## Calculated mean nearest-neighbour distance and effective electron mass of single layers

The table below lists the mean nearest-neighbour distance and effective electron mass of 9 single layers, as calculated with PBE+D3 in CP2K.

```
crystal,mean nearest-neighbour distance (Å),electron mass (mₑ)
ZnSn3O4,2.13,0.66
PbO,2.28,0.37
SnSe2,2.75,0.33
Ge2CO2,1.86,0.32
GaS,2.35,0.21
GaInTeSe,2.65,0.16
GaTe,2.58,0.11
BiSbTe2Se,3.02,0.10
Bi2Te2Se,3.08,0.09
```

Of the crystals in the table, ZnSn3O4 has the largest effective electron mass, at 0.66 mₑ, and Bi2Te2Se the smallest, at 0.09 mₑ. On the whole, crystals with a larger effective electron mass have a smaller mean nearest-neighbour distance.

Consider, as a counterexample, PbO and Ge2CO2. The effective electron mass is 0.37 mₑ for PbO and 0.32 mₑ for Ge2CO2, whereas the mean nearest-neighbour distance is 2.28 Å and 1.86 Å, so the mean nearest-neighbour distance of PbO is larger despite its larger effective electron mass. Consider, too, SnSe2 and GaS. Here SnSe2 has the larger effective electron mass, 0.33 mₑ against 0.21 mₑ, while its mean nearest-neighbour distance of 2.75 Å is larger than that of GaS (2.35 Å).